**Calculated birefringence and lattice parameter c of crystals of space group R-3**

For 10 crystals of space group R-3, the birefringence and lattice parameter c were calculated with r2SCAN+D3(BJ)-ATM in the unnamed plane-wave code. The results follow. Mean atomic masses are taken from the formulas, not from the calculations.

\begin{tabular}{lrrr}
\hline
crystal & birefringence, extraordinary less ordinary index & c (Å) & mean atomic mass (u) \\
\hline
ZnCdC2O6 & -0.2238 & 15.577 & 29.8 \\
ZnSnO3 & -0.0713 & 14.015 & 46.4 \\
TiZnO3 & -0.2263 & 13.831 & 32.2 \\
SrTiO3 & -0.1989 & 15.776 & 36.7 \\
ZnGeO3 & -0.0432 & 13.811 & 37.2 \\
HfZnO3 & -0.1216 & 13.997 & 58.4 \\
Ba2LaTaO6 & -0.0268 & 14.763 & 69.1 \\
CaTiO3 & -0.2245 & 14.951 & 27.2 \\
CdGeO3 & 0.0071 & 14.970 & 46.6 \\
MgGeO3 & -0.0807 & 13.709 & 29.0 \\
\hline
\end{tabular}

The highest birefringence in the table belongs to CdGeO3 (0.0071), the lowest to TiZnO3 (-0.2263). Crystals with a higher mean atomic mass tend to have a higher birefringence as well. The trend does not hold for HfZnO3 against ZnGeO3. Although HfZnO3 has a higher mean atomic mass, 58.4 u compared with 37.2 u, its birefringence of -0.1216 is lower than the -0.0432 of ZnGeO3.